Formation energy, volume per atom and bulk modulus of crystals of space group Imm2

The table lists the formation energy, volume per atom and bulk modulus of 10 crystals of space group Imm2, calculated with PET-OMat-S in UPET 0.3.1. The mean atomic mass is not calculated but follows from the formula.

| crystal | formation energy (eV/atom) | mean atomic mass (u) | volume per atom (Å³) | bulk modulus (GPa) |
|---|---|---|---|---|
| Nb3CrN4 | -0.9200 | 48 | 10.447 | 289.2 |
| VNiCu | -0.0695 | 58 | 11.784 | 179.3 |
| Ti3Al8Mo | -0.3701 | 38 | 15.733 | 112.3 |
| AlGa2P2N | -0.4458 | 40 | 17.119 | 97.3 |
| In7As2P5 | -0.2285 | 79 | 27.324 | 54.8 |
| ZnCd3SeS3 | -0.6627 | 72 | 25.429 | 53.5 |
| Mg7SeS6 | -1.3931 | 32 | 23.612 | 53.4 |
| SiGeSn2 | 0.0963 | 85 | 28.943 | 49.5 |
| AlGa4Sb5 | -0.1414 | 91 | 30.061 | 46.5 |
| Zn2HgTe3 | -0.3628 | 119 | 31.772 | 38.7 |

Of these crystals, Nb3CrN4 has the highest bulk modulus, at 289.2 GPa, and Zn2HgTe3 the lowest bulk modulus, at 38.7 GPa. Where the volume per atom is larger, the bulk modulus is mostly lower. Against this, In7As2P5 has a larger volume per atom than Mg7SeS6 (27.324 Å³ against 23.612 Å³) but a higher bulk modulus (54.8 GPa against 53.4 GPa).